## Results for point defects in crystals that contain indium: distance to the site's neighbours and maximum gap near the Fermi level

I've put the distance to the site's neighbours and maximum gap near the Fermi level of 9 point defects in crystals that contain indium into the table below. The figures come from PBEsol calculations run in VASP.

| crystal | crystal structure | defect | mean distance to neighbours (Å) | max. gap near the Fermi level (eV) |
|---|---|---|---|---|
| TiInF4 | P-43m | Pb-doped, cell of 24 atoms | 3.453 | 2.2 |
| In2S3 | P6_1 | Al-doped, cell of 30 atoms | 2.398 | 1.7 |
| Ba2LiInO4 | P4/mmm | 25% La | 2.713 | 1.5 |
| Al2InAs3 | C222 | P-doped, cell of 24 atoms | 2.441 | 1.1 |
| Ga3InN4 | Pm | 8.33% Si | 1.794 | 1.0 |
| Al5InP6 | C222 | Ge-doped, cell of 24 atoms | 2.491 | 0.8 |
| Al5InN6 | P3m1 | 16.7% C | 2.011 | 0.4 |
| AlGa2In3N6 | P3m1 | 11.1% Zn | 2.010 | 0.4 |
| AlInCu2O4 | P-6m2 | 4.17% N | 1.923 | 0.3 |

- The table suggests that the distance to the site's neighbours tends to be larger in crystals whose maximum gap near the Fermi level is larger, at least as a rule.
- Ga3InN4 with 8.33% Si has a larger maximum gap near the Fermi level than Al5InN6 with 16.7% C (1.0 eV against 0.4 eV), but its distance to the site's neighbours, 1.794 Å, is smaller than that of Al5InN6 with 16.7% C, 2.011 Å.
- Of all the crystals here, Pb-doped TiInF4 has the largest maximum gap near the Fermi level (2.2 eV) and AlInCu2O4 with 4.17% N the smallest (0.3 eV).
- Split the table into the 5 crystals that contain aluminium and the rest, and the mean maximum gap near the Fermi level is 0.6 eV in the first group and 1.6 eV in the second.